The table lists the band gap and transverse speed of sound of 10 crystals of four elements, calculated with LDA in SIESTA.

```
crystal,structure,band gap (eV),transverse speed of sound (km/s)
AlGaPN,Pmm2,0.00,4.1
Ca2MgSbN,P4/mmm,0.00,3.9
Y2GaInN4,P2/m,1.67,3.2
LiAgGeN2,P-4m2,0.00,3.0
Al2CuAsTe2,I-4m2,0.92,2.5
Ca2WMoO8,I-4,3.39,2.3
LiIn3P2Te2,P-4m2,0.76,1.8
MgSnSeC,R3m,0.00,1.7
Cd4TeSeS2,I-42m,0.69,1.7
CdHgSeS,Ima2,0.00,1.4
```

Sorting by the transverse speed of sound does not give any clear pattern in the band gap.